**Calculated minimum direct gap and electron affinity of films with (11-20) faces**

Below are 9 films with (11-20) faces. For each one, Quantum ESPRESSO calculations at the PBEsol level give the minimum direct gap and electron affinity shown.

| crystal | crystal structure | film | minimum direct gap (eV) | electron affinity (eV) |
|---|---|---|---|---|
| AlGa2SbP2(11-20) | P3m1 | 6.0 Å | 0.2 | 4.94 |
| InCuSe2(11-20) | P3m1 | 8.1 Å | 0.7 | 4.43 |
| AlGaAsP(11-20) | – | 8 Å, As at the surface | 1.5 | 4.26 |
| Mg3ZnS4(11-20) | R-3m | 5.5 Å | 0.5 | 4.24 |
| SnPbSeS(11-20) | R3m | 10.5 Å | 0.7 | 3.91 |
| Mg3ZnSe4(11-20) | R-3m | 7.6 Å | 1.3 | 3.89 |
| MgZnO2(11-20) | – | 8 Å, Zn at the surface | 2.0 | 3.59 |
| Sc2Ga5In3N10(11-20) | – | 8 Å, Sc at the surface | 1.4 | 2.97 |
| LaAgO2(11-20) | R-3m | 7.6 Å | 2.8 | 1.74 |

The minimum direct gap and the electron affinity mostly move in opposite directions: where the minimum direct gap is larger, the electron affinity is usually smaller. The tendency breaks for AlGaAsP(11-20) and SnPbSeS(11-20). With 1.5 eV against 0.7 eV, the minimum direct gap of AlGaAsP(11-20) is larger, yet its electron affinity (4.26 eV) is larger than that of SnPbSeS(11-20) (3.91 eV). Of all entries, LaAgO2(11-20) shows the largest minimum direct gap (2.8 eV) and AlGa2SbP2(11-20) the smallest (0.2 eV).